The table lists the density, band gap, volume per atom and longitudinal speed of sound of 8 crystals of three elements. All values were calculated with revPBE+D3 in SIESTA.

```
crystal   structure  density (g/cm³)  band gap (eV)  volume per atom (Å³)  longitudinal speed of sound (km/s)
Na9SbP2        Immm            2.364            0.6                22.870                               3.901
MgSiN2        I-42d            3.113            3.6                10.722                               9.953
MgSiAs2       I-42d            3.568            1.3                23.526                               5.221
Sr2CaO3       P-3m1            4.506            3.4                16.173                               6.231
Cd3SeS2        Imm2            5.052            1.1                26.314                               3.739
GaIn2As3      I-4m2            5.282            0.0                27.465                               4.230
GaIn2Sb3      I-4m2            5.433            0.0                33.856                               3.737
Zn2CdTe3     C222_1            5.591            1.2                30.983                               3.500
```

In most cases, a larger volume per atom comes with a lower longitudinal speed of sound. An exception is MgSiAs2. Its volume per atom of 23.526 Å³ is larger than the 22.870 Å³ of Na9SbP2. Its longitudinal speed of sound of 5.221 km/s is higher than the 3.901 km/s of Na9SbP2. The longitudinal speed of sound ranges from 3.500 km/s for Zn2CdTe3 to 9.953 km/s for MgSiN2.